Sheets that contain tellurium: calculated electron affinity and ionisation energy

Listed here are 11 sheets that contain tellurium together with their electron affinity and ionisation energy, as calculated in GPAW at the HSE06@PBE level. All structures used here had previously been relaxed with PBEsol.

| crystal | electron affinity (eV) | ionisation energy (eV) |
|---|---|---|
| BiSbTeSeS | 4.487 | 6.02 |
| Ga2TeSe | 3.521 | 5.93 |
| Bi6Te6Se2S | 4.293 | 5.71 |
| PdPtTe2S2 | 3.757 | 5.66 |
| In2TeS | 3.324 | 5.61 |
| PbBi2Te4 | 4.138 | 5.46 |
| Bi4Sb2Te7S2 | 4.314 | 5.41 |
| SnBi2Te4 | 4.108 | 5.06 |
| MoTeSe | 3.302 | 5.05 |
| W2MoTe6 | 3.189 | 4.84 |
| SnTe | 3.134 | 4.03 |

Where the ionisation energy is higher, the electron affinity is usually larger too, although the relation is not strict. Ga2TeSe and Bi4Sb2Te7S2 run against this trend. The ionisation energy of Ga2TeSe is higher (5.93 eV versus 5.41 eV), while its electron affinity is smaller (3.521 eV versus 4.314 eV). Another exception is In2TeS, whose ionisation energy of 5.61 eV is higher than the 5.06 eV of SnBi2Te4, while its electron affinity of 3.324 eV is nonetheless smaller than that of SnBi2Te4, which is 4.108 eV. Of the crystals listed, BiSbTeSeS has the highest ionisation energy (6.02 eV) and SnTe the lowest (4.03 eV).